# Data on Young's modulus and maximum zone-centre phonon frequency without LO shift for crystals that contain aluminium

The table lists Young's modulus and maximum zone-centre phonon frequency without LO shift for 11 crystals that contain aluminium, calculated with PET-OMat-S in UPET 0.3.1.

```
crystal              Young's modulus (GPa)  max. phonon at Γ, no LO shift (cm⁻¹)
MnAlNiPd (P4mm)                        126                                   305
ScAlCdAg (F-43m)                        65                                   242
Al2In4As3P3 (Pmm2)                      82                                   386
Ba2NbAlSe6 (P4/mmm)                     71                                   215
Al2Ni5Cu (I4/mmm)                      216                                   342
AlFe3O6 (R3)                           245                                   649
GaAl3N4 (P-43m)                        295                                   690
Al3Ga2As5 (R3m)                         99                                   371
Al4Ni4CuIr (Cm)                        150                                   386
AlSb5P6 (Pm)                            47                                   364
YAlIn2N4 (C2/m)                        222                                   606
```

Across the table, the maximum zone-centre phonon frequency without LO shift ranges from 215 cm⁻¹ for Ba2NbAlSe6 to 690 cm⁻¹ for GaAl3N4. A higher Young's modulus mostly goes with a higher maximum zone-centre phonon frequency without LO shift in this set. Against the trend, Al2Ni5Cu, although its Young's modulus (216 GPa) is higher than that of Al2In4As3P3 (82 GPa), has a maximum zone-centre phonon frequency without LO shift of 342 cm⁻¹, which is lower than the 386 cm⁻¹ of Al2In4As3P3.